**The formation energy and maximum zone-centre phonon frequency without LO shift of crystals of space group R3m**

Using UPET with PET-OMAD-S, the formation energy and maximum zone-centre phonon frequency without LO shift were computed for 7 crystals of space group R3m. The table below summarises the results.

| crystal | formation energy (eV/atom) | max. phonon at Γ, no LO shift (cm⁻¹) |
|---|---|---|
| CdSnBiP | 0.0272 | 298 |
| LiAlPCl | -0.2611 | 505 |
| InBSbN | 0.0481 | 897 |
| SiGe3 | 0.0099 | 387 |
| Si4Ge4SnC | 0.2742 | 728 |
| Si3C | 0.2372 | 721 |
| ZrHfRu2Sb2 | -0.5585 | 179 |

The maximum zone-centre phonon frequency without LO shift and the formation energy generally rose together: a higher maximum zone-centre phonon frequency without LO shift mostly went with a higher formation energy. One exception was LiAlPCl, whose maximum zone-centre phonon frequency without LO shift of 505 cm⁻¹ was higher than the 298 cm⁻¹ of CdSnBiP, while its formation energy, -0.2611 eV/atom, was lower than that of CdSnBiP, 0.0272 eV/atom. A mean formation energy of 0.1738 eV/atom was found for the 3 crystals that contain silicon, against -0.1861 eV/atom for the rest.